## Comparison of crystals of two elements by density of states near the Fermi level and Fermi velocity

The 10 crystals of two elements in the table were treated with PBEsol in FLEUR, and their density of states near the Fermi level and Fermi velocity are given as calculated. The mean atomic mass is not a calculated result but follows directly from the chemical formula.

| crystal | structure | DOS within 0.2 eV of the Fermi level (states/eV per atom) | mean Fermi velocity (×10⁵ m/s) | mean atomic mass (u) |
|---|---|---|---|---|
| LuTe | WC type | 1.0 | 3.82 | 151 |
| Ta3Ni | Cu3Au type | 1.2 | 3.56 | 150 |
| CaHg | CsCl type | 0.6 | 7.57 | 120 |
| MgPb | Pmma | 0.4 | 11.64 | 116 |
| SrLa | CsCl type | 1.7 | 2.62 | 113 |
| HfSe2 | fluorite | 0.3 | 5.53 | 112 |
| Ga2Pt | antifluorite | 0.4 | 10.63 | 112 |
| CoPd | CsCl type | 1.6 | 2.45 | 83 |
| CoCu | C2/m | 0.8 | 3.06 | 61 |
| CrP2 | P6/mmm | 1.0 | 3.79 | 38 |

Among these crystals, the density of states near the Fermi level is highest for SrLa (1.7 states/eV per atom) and lowest for HfSe2 (0.3 states/eV per atom). The Fermi velocity broadly decreases as the density of states near the Fermi level increases across the table. The trend does not hold for LuTe relative to CoCu. The density of states near the Fermi level is higher for LuTe (1.0 states/eV per atom) than for CoCu (0.8 states/eV per atom), while the Fermi velocity is higher for LuTe (3.82 ×10⁵ m/s) than for CoCu (3.06 ×10⁵ m/s).